We calculated the change in volume per atom, maximum gap near the Fermi level and substitution energy of 10 point defects in crystals that contain lead with PBEsol, using VASP, and list them in the table.

\begin{tabular}{lrrrrr}
\hline
crystal & crystal structure & defect & change in volume (\%) & max. gap near the Fermi level (eV) & substitution energy (eV) \\
\hline
SrPb3Se2S2 & R-3m & Ag-doped, cell of 32 atoms & -2.634 & 0.6 & 4.6 \\
Pb5Se4S & R-3m & Al-doped, cell of 30 atoms & -2.392 & 0.5 & 0.3 \\
Ag2SnPbSe4 & I-4 & Si-doped, cell of 32 atoms & -2.271 & 0.5 & -0.2 \\
Nb4Co4Sn3Pb & P-43m & As-doped, cell of 24 atoms & -1.507 & 0.9 & 0.0 \\
Pb2CBr2O3 & P4/mbm & Cl-doped, cell of 32 atoms & -0.900 & 2.8 & -0.2 \\
SiPbC2 & P-4m2 & Sb-doped, cell of 32 atoms & -0.483 & 1.0 & -0.1 \\
Ba2HfPbO6 & P4/mmm & In-doped, cell of 40 atoms & -0.214 & 1.5 & -0.4 \\
PbSO3 & P2\_1/m & Ga-doped, cell of 30 atoms & -0.077 & 1.6 & 1.7 \\
Si5PbC6 & Cm & Ga-doped, cell of 24 atoms & 1.252 & 0.9 & 1.8 \\
PbTiO3 & P4mm & Hf-doped, cell of 30 atoms & 1.451 & 1.8 & -1.1 \\
\hline
\end{tabular}

Crystals with a larger change in volume per atom tend to have a larger maximum gap near the Fermi level as well. Not every pair fits, however. Compared with Cl-doped Pb2CBr2O3, Ga-doped Si5PbC6 has the larger change in volume per atom, 1.252 % against -0.900 %, and still its maximum gap near the Fermi level of 0.9 eV is smaller than the 2.8 eV of Cl-doped Pb2CBr2O3.

The 3 crystals that contain selenium have a mean change in volume per atom of -2.432 %, against -0.068 % for the others. The largest change in volume per atom belongs to Hf-doped PbTiO3 (1.451 %) and the smallest to Ag-doped SrPb3Se2S2 (-2.634 %).

We treat the defects as neutral, and their energies are taken relative to the pure elements with which atoms are exchanged.